## Computed ionisation energy and band gap in a set of films with (11-20) faces

Calculations with PW91 in VASP 6.6.1 gave the ionisation energy and band gap of 7 films with (11-20) faces, which are collected in the table. Before these calculations, the structures were relaxed with PBE, which is not the method used here.

\begin{tabular}{lrrrr}
\hline
crystal & crystal structure & film & ionisation energy (eV) & band gap (eV) \\
\hline
Li2TaSbO6(11-20) & R-3 & 10.4 Å & 7.18 & 2.26 \\
Hg2PBr(11-20) & R3m & 4.3 Å & 5.88 & 2.03 \\
Si2Sn(11-20) & P3m1 & 4.1 Å, H-capped & 5.12 & 2.02 \\
ZnCdTe2(11-20) & R3m & 6.8 Å & 5.33 & 1.58 \\
CaCd2As2(11-20) & P-3m1 & 4.5 Å & 4.75 & 1.06 \\
Si5C(11-20) & P3m1 & 3.6 Å & 5.08 & 0.63 \\
SiC2(11-20) & P3m1 & 5.9 Å & 5.13 & 0.39 \\
\hline
\end{tabular}

The data show that a higher ionisation energy is usually found alongside a larger band gap. One departure from this concerns CaCd2As2(11-20) and SiC2(11-20). Although the band gap of CaCd2As2(11-20) is larger, at 1.06 eV against 0.39 eV, its ionisation energy is lower, at 4.75 eV against 5.13 eV. The 3 crystals that contain silicon have a mean band gap of 1.01 eV. The others have a mean of 1.73 eV. The band gap ranges from 0.39 eV for SiC2(11-20) to 2.26 eV for Li2TaSbO6(11-20).